# Films that contain indium and their calculated ionisation energy, electron affinity and mean nearest-neighbour distance

Here are 8 films that contain indium with their ionisation energy, electron affinity and mean nearest-neighbour distance. Every value comes from a PBE+D3 calculation in CP2K.

| crystal | crystal structure | film | ionisation energy (eV) | electron affinity (eV) | mean nearest-neighbour distance (Å) |
|---|---|---|---|---|---|
| Ga2In2AsPN2(11-20) | – | 8 Å, P at the surface | 5.25 | 4.65 | 2.089 |
| InP(10-10) | wurtzite | 10.8 Å | 5.17 | 4.18 | 2.534 |
| GaInAsN(11-20) | – | 8 Å, As at the surface | 5.08 | 4.53 | 2.102 |
| GaInSbP(11-20) | R3m | 8.5 Å | 4.89 | 3.90 | 2.491 |
| InSb(11-20) | wurtzite | 7.0 Å | 4.85 | 4.09 | 2.856 |
| Ga2In2SbAsN2(11-20) | – | 8 Å, Sb at the surface | 4.84 | 4.40 | 2.123 |
| In3Sb2As(010) | Imm2 | 20.7 Å | 4.50 | 4.42 | 2.736 |
| GaIn2Sb3(010) | Imm2 | 13.5 Å | 4.40 | 4.14 | 2.761 |

The largest electron affinity belongs to Ga2In2AsPN2(11-20), at 4.65 eV, and the smallest electron affinity to GaInSbP(11-20), at 3.90 eV. Crystals with a larger mean nearest-neighbour distance tend to have a smaller electron affinity, though not in every case. The trend fails for In3Sb2As(010) and GaInSbP(11-20). In3Sb2As(010) leads in mean nearest-neighbour distance, 2.736 Å to 2.491 Å, and yet its electron affinity of 4.42 eV is larger than the 3.90 eV of GaInSbP(11-20). For the 4 crystals that contain arsenic, the mean electron affinity comes to 4.50 eV. The others average 4.08 eV.